### Density, formation energy and mean nearest-neighbour distance, calculated for crystals of four elements

Calculated values of density, formation energy and mean nearest-neighbour distance are given for 16 crystals of four elements. The calculations used PBEsol in VASP. Mean atomic masses are taken from the formulae, not from the calculations.

\begin{tabular}{lrrrrr}
\hline
crystal & structure & density (g/cm³) & formation energy (eV/atom) & mean nearest-neighbour distance (Å) & mean atomic mass (u) \\
\hline
Y2TaNbO8 & P2 & 6.652 & -3.3376 & 1.973 & 48.3 \\
Ca2ZrTiO6 & I4/m & 4.350 & -3.3018 & 2.058 & 31.5 \\
BaCaTi2O6 & R3m & 5.017 & -3.2044 & 2.020 & 36.9 \\
La2Ti3NiO10 & I-4m2 & 5.747 & -3.0022 & 1.972 & 40.0 \\
NaSc2AgO4 & C2/m & 4.926 & -2.5766 & 2.162 & 35.6 \\
La2ScAlS6 & P4/mmm & 4.276 & -1.6317 & 2.518 & 54.2 \\
NiPbBi2O6 & R3 & 9.486 & -1.0353 & 2.116 & 78.0 \\
Mg3Sn3SeS5 & P3m1 & 4.363 & -0.8899 & 2.718 & 55.7 \\
AlGaIn6Se8 & P-42m & 5.753 & -0.4816 & 2.663 & 88.6 \\
TiNb5Cr2C4 & Pm & 7.342 & -0.4512 & 2.090 & 55.4 \\
TaNbMoC3 & I4mm & 10.470 & -0.4143 & 2.180 & 67.6 \\
Ge2Sn2TeSe3 & P4/mmm & 6.161 & -0.2520 & 2.922 & 93.4 \\
Al8Sb3As4N & P3m1 & 3.954 & -0.2112 & 2.411 & 55.9 \\
BeHg2Te2Se & I-4m2 & 7.289 & -0.1889 & 2.571 & 124.1 \\
Ga2In2Sb3P & P3m1 & 5.441 & -0.0969 & 2.591 & 95.7 \\
SiGeSn2Te8 & Imm2 & 6.034 & 0.0962 & 2.780 & 113.2 \\
\hline
\end{tabular}

Where the formation energy is higher, the mean nearest-neighbour distance is mostly larger too. Al8Sb3As4N and Mg3Sn3SeS5 run against this: Al8Sb3As4N has the higher formation energy (−0.2112 eV/atom against −0.8899 eV/atom), yet its mean nearest-neighbour distance is smaller, 2.411 Å against 2.718 Å. TiNb5Cr2C4 relative to La2ScAlS6 is a further case. Its formation energy is higher (−0.4512 eV/atom and −1.6317 eV/atom respectively), whereas its mean nearest-neighbour distance is smaller (2.090 Å and 2.518 Å respectively). Ge2Sn2TeSe3 has the largest mean nearest-neighbour distance (2.922 Å), while La2Ti3NiO10 has the smallest mean nearest-neighbour distance (1.972 Å).

Some of these crystals exist only on paper, and calculations like these do not show which of them can be made.